On the defect formation energy and density of states near the Fermi level of point defects in crystals that contain hafnium

For 9 point defects in crystals that contain hafnium, the defect formation energy and density of states near the Fermi level were computed with GPAW 26.7.0 using PBEsol. The values are collected in the table below.

```
crystal      crystal structure                                               defect  defect formation energy (eV)  DOS within 0.4 eV of the Fermi level (states/eV per atom)
ZrHf9                    P-6m2           Hf vacancy (site 5 of 5), cell of 39 atoms                           2.3                                                      0.947
MgZrHf2                   Pmm2           Hf vacancy (site 3 of 4), cell of 23 atoms                           2.5                                                      1.097
Hf2Ti6CN7               I4/mmm            N vacancy (site 2 of 3), cell of 31 atoms                           2.8                                                      0.377
HfTi3Si4                    Pm           Si vacancy (site 1 of 4), cell of 31 atoms                           2.9                                                      0.515
HfSi2                     Cmcm                         Hf vacancy, cell of 29 atoms                           3.1                                                      0.224
ZrHfTiN3                  P3m1  N vacancy (next to 3 Hf and 3 Ti), cell of 23 atoms                           3.2                                                      0.382
ZrHf3Ti4Si8                 Pm           Ti vacancy (site 1 of 4), cell of 31 atoms                           3.5                                                      0.439
HfTa2NbC4                 P2/m           Ta vacancy (site 2 of 2), cell of 31 atoms                           5.9                                                      0.266
HfTa2C3                  P-3m1                         Hf vacancy, cell of 23 atoms                           6.5                                                      0.258
```

Within this set, the Hf vacancy in HfTa2C3 shows the highest defect formation energy and the Hf vacancy in ZrHf9 the lowest. The table shows a general tendency for the defect formation energy to decrease with increasing density of states near the Fermi level, even if individual crystals depart from it. A comparison of the Ti vacancy in ZrHf3Ti4Si8 with the N vacancy in Hf2Ti6CN7 runs the other way. With 0.439 states/eV per atom against 0.377 states/eV per atom, the density of states near the Fermi level of the Ti vacancy in ZrHf3Ti4Si8 is higher, while its defect formation energy, 3.5 eV against 2.8 eV, is higher.

Each defect is taken as neutral, and its energy is stated for atoms exchanged with the pure elements.